We calculated the band gaps for 10 crystals of space group R32 and collected the results in the table below. The method was PBE, and the program was FLEUR. The structures used here came from an earlier relaxation with r2SCAN. The mean atomic mass in the table was not a result of the calculations. It followed directly from the chemical formula.

| crystal | mean atomic mass (u) | band gap (eV) |
|---|---|---|
| TaW2N3 | 98.44 | 0.00 |
| Ta2NbN3 | 82.80 | 0.00 |
| TaNb2N3 | 68.13 | 0.00 |
| KNb2CuO6 | 38.45 | 0.31 |
| BaTiAl2O6 | 33.52 | 1.60 |
| SrTiAl2O6 | 28.54 | 1.91 |
| CaTiAl2O6 | 23.79 | 2.22 |
| ScInO3 | 41.55 | 2.94 |
| CaZrAl2O6 | 28.13 | 3.74 |
| CaHfAl2O6 | 36.85 | 4.03 |

As a rule, a higher mean atomic mass went along with a smaller band gap in this table. The rule was a tendency, and it had exceptions. Not all crystals followed this. Compared with BaTiAl2O6, ScInO3 had a higher mean atomic mass, 41.55 u against 33.52 u, and still a larger band gap, 2.94 eV against 1.60 eV. A second case that broke the pattern involved CaHfAl2O6 and CaTiAl2O6. For CaHfAl2O6 we obtained a mean atomic mass of 36.85 u and a band gap of 4.03 eV, and for CaTiAl2O6 a mean atomic mass of 23.79 u and a band gap of 2.22 eV. So CaHfAl2O6 had the higher mean atomic mass, but its band gap was larger. Band gaps calculated with PBE are usually smaller than measured ones.